Density, lattice parameter a and formation energy calculated for crystals of space group P31m that contain phosphorus

The table lists the density, lattice parameter a and formation energy of 10 crystals of space group P31m that contain phosphorus, as calculated with PET-OMat-S in UPET 0.3.1. The column of mean atomic masses is taken from the formulas and does not stem from the calculations.

```
crystal        density (g/cm³)   a (Å)  mean atomic mass (u)  formation energy (eV/atom)
B6As2PN3                 4.187  5.1352                    24                       0.015
Al5GaP6                  2.587  6.7370                    33                      −0.590
Ga6PN5                   5.513  5.7713                    43                      −0.397
AlGa5P6                  3.717  6.7299                    47                      −0.450
AlGa2In3As3P3            4.570  7.1404                    69                      −0.274
GaIn5P6                  4.516  7.1919                    69                      −0.256
Al3In3SbAs3P2            4.377  7.2766                    69                      −0.308
Al3In3Sb2AsP3            4.303  7.2891                    70                      −0.212
AlIn3B2Sb3P3             4.892  7.0378                    71                       0.001
Ga6Sb3As2P               5.058  7.2712                    80                      −0.200
```

The mean atomic mass is mostly higher where the lattice parameter a is larger. Against this trend, the mean atomic mass of Al3In3SbAs3P2 (69 u) is lower than that of AlIn3B2Sb3P3 (71 u), even though the lattice parameter a of Al3In3SbAs3P2 (7.2766 Å) is larger than that of AlIn3B2Sb3P3 (7.0378 Å). For Al3In3Sb2AsP3 relative to Ga6Sb3As2P, too, the tendency is not observed. With 7.2891 Å against 7.2712 Å, the lattice parameter a of Al3In3Sb2AsP3 is larger, whereas its mean atomic mass of 70 u is lower than the value of 80 u found for Ga6Sb3As2P.

It cannot be concluded from calculations of this kind that all of these crystals can be made. Some exist only on paper.